**Table of density of states near the Fermi level and lattice parameter c: crystals of space group Cmmm that contain nitrogen**

The table collects calculated density of states near the Fermi level and lattice parameter c for 8 crystals of space group Cmmm that contain nitrogen. The method was r2SCAN, and the unnamed program.

```json
[
  {"crystal": "Ti4CN3", "DOS within 0.2 eV of the Fermi level (states/eV per atom)": 0.36, "c (Å)": 3.00},
  {"crystal": "HfTi2N", "DOS within 0.2 eV of the Fermi level (states/eV per atom)": 0.41, "c (Å)": 3.05},
  {"crystal": "HfTi3N4", "DOS within 0.2 eV of the Fermi level (states/eV per atom)": 0.42, "c (Å)": 3.06},
  {"crystal": "ZrHf2N", "DOS within 0.2 eV of the Fermi level (states/eV per atom)": 0.42, "c (Å)": 3.20},
  {"crystal": "Zr3MoN4", "DOS within 0.2 eV of the Fermi level (states/eV per atom)": 0.26, "c (Å)": 3.22},
  {"crystal": "Hf4CN3", "DOS within 0.2 eV of the Fermi level (states/eV per atom)": 0.26, "c (Å)": 3.22},
  {"crystal": "Zr4CN3", "DOS within 0.2 eV of the Fermi level (states/eV per atom)": 0.29, "c (Å)": 3.27},
  {"crystal": "Y3HfN4", "DOS within 0.2 eV of the Fermi level (states/eV per atom)": 0.14, "c (Å)": 3.37}
]
```

As a rule, though not always, the crystals whose density of states near the Fermi level is higher are those whose lattice parameter c is smaller. Not every pair fits, however. For ZrHf2N and Ti4CN3 the density of states near the Fermi level is 0.42 states/eV per atom and 0.36 states/eV per atom, and the lattice parameter c is 3.20 Å and 3.00 Å, so the higher density of states near the Fermi level here goes with the larger lattice parameter c.